What the table holds is the minimum optical phonon frequency, Young's modulus, Debye temperature and mean nearest-neighbour distance of 8 crystals of space group P4/mmm, and every value comes from an EAM calculation run in LAMMPS 22 Jul 2025.

| crystal | min. optical phonon at Γ (cm⁻¹) | Young's modulus (GPa) | elastic Debye temperature (K) | mean nearest-neighbour distance (Å) |
|---|---|---|---|---|
| Fe6CoPt | 102 | 226 | 419 | 2.45 |
| CoNi6Pt | 115 | 199 | 385 | 2.49 |
| TiTaW2 | 101 | 262 | 339 | 2.79 |
| Ta5Mo3 | 59 | 215 | 306 | 2.79 |
| FePdPt2 | 111 | 203 | 295 | 2.69 |
| FeCoNiPt | 95 | 136 | 288 | 2.48 |
| CoNi2Pt3 | 64 | 164 | 273 | 2.59 |
| NiAg3 | 85 | 98 | 253 | 2.75 |

If we look down the Young's modulus column, TiTaW2 has the highest Young's modulus, 262 GPa, while NiAg3 has the lowest Young's modulus, 98 GPa. Most of the time, the crystal with the higher Debye temperature is also the one with the higher Young's modulus. Take CoNi6Pt and Ta5Mo3, though. The Debye temperature of CoNi6Pt is higher, 385 K to 306 K, but its Young's modulus, at 199 GPa, is lower than the 215 GPa of Ta5Mo3. Averaging the Young's modulus over the 4 crystals that contain nickel gives 149 GPa. Over the others it gives 226 GPa.